Collected below are 11 crystals of three elements and their Debye temperature, estimated Vickers hardness and density, each value the result of a PET-OMAD-S+D3(BJ) calculation in UPET.

| crystal | elastic Debye temperature (K) | estimated Vickers hardness (GPa) | density (g/cm³) |
|---|---|---|---|
| B4AsN3 (P-43m) | 1169.35 | 32.4 | 4.380 |
| GeSn5C6 (P31m) | 484.86 | 13.5 | 6.858 |
| Al4GaP5 (Cm) | 481.20 | 6.5 | 2.777 |
| Al4AsP3 (Amm2) | 460.54 | 6.1 | 2.792 |
| Ge3Sn3N8 (P-6) | 427.77 | 8.6 | 5.946 |
| AlGeP (P3m1) | 418.54 | 6.3 | 3.494 |
| Al4As3P (P-43m) | 388.59 | 5.6 | 3.488 |
| AlIn3P4 (Pmm2) | 314.97 | 4.9 | 4.398 |
| GaInAs2 (Pmn2_1) | 259.76 | 4.4 | 5.653 |
| In2AsP (P-4m2) | 256.07 | 4.2 | 5.359 |
| AlIn3As4 (Pmm2) | 250.41 | 4.0 | 5.366 |

- Looking at estimated Vickers hardness alone, B4AsN3 leads with 32.4 GPa, and AlIn3As4 trails with 4.0 GPa.
- As a rule, estimated Vickers hardness and Debye temperature rise together in this table.
- The tendency has exceptions, among them Ge3Sn3N8 and Al4GaP5. Although the estimated Vickers hardness of Ge3Sn3N8 is higher, at 8.6 GPa against 6.5 GPa, its Debye temperature is lower: 427.77 K against 481.20 K.